## Crystals that contain indium compared by minimum direct gap, density, formation energy and Poisson's ratio

For 11 crystals that contain indium, the minimum direct gap, density, formation energy and Poisson's ratio were calculated with PBE, using Quantum ESPRESSO 7.5. The results are collected in the table that follows.

| crystal | structure | minimum direct gap (eV) | density (g/cm³) | formation energy (eV/atom) | Poisson's ratio |
|---|---|---|---|---|---|
| InB3N4 | P-43m | 3.4 | 5.2 | -0.16 | 0.2709 |
| AlIn3N4 | P3m1 | 0.2 | 6.1 | -0.19 | 0.3047 |
| GaIn3P4 | P-43m | 0.6 | 4.5 | -0.27 | 0.2709 |
| AlInCu2Se4 | P-3m1 | 0.6 | 4.9 | -0.36 | 0.3834 |
| ScIn2N3 | P-3m1 | 1.0 | 7.0 | -0.42 | 0.2574 |
| ScInN2 | P4/nmm | 0.6 | 6.4 | -0.78 | 0.2373 |
| Al3InN4 | P-43m | 2.4 | 4.4 | -0.95 | 0.2660 |
| ScAl2InN4 | I-4 | 2.7 | 4.4 | -1.03 | 0.3045 |
| Sc2AlInN4 | Cmmm | 1.0 | 5.4 | -1.08 | 0.2186 |
| Y2ScInN4 | C2/m | 1.4 | 6.1 | -1.23 | 0.2497 |
| Sc3InN4 | Pm-3m | 0.8 | 5.3 | -1.32 | 0.2191 |

Among these crystals, AlInCu2Se4 has the highest Poisson's ratio, at 0.3834, and Sc2AlInN4 the lowest, at 0.2186. As a rule, though not without exceptions, the formation energy rises with the Poisson's ratio.

One departure from the rule concerns AlInCu2Se4 and InB3N4. Although AlInCu2Se4 has the higher Poisson's ratio (0.3834, compared with 0.2709), its formation energy of -0.36 eV/atom is lower than the -0.16 eV/atom of InB3N4. One more counterexample is found in ScAl2InN4 and ScIn2N3. Even though ScAl2InN4 has the higher Poisson's ratio of the two (0.3045 versus 0.2574), the formation energy of ScAl2InN4 is lower, at -1.03 eV/atom compared with -0.42 eV/atom.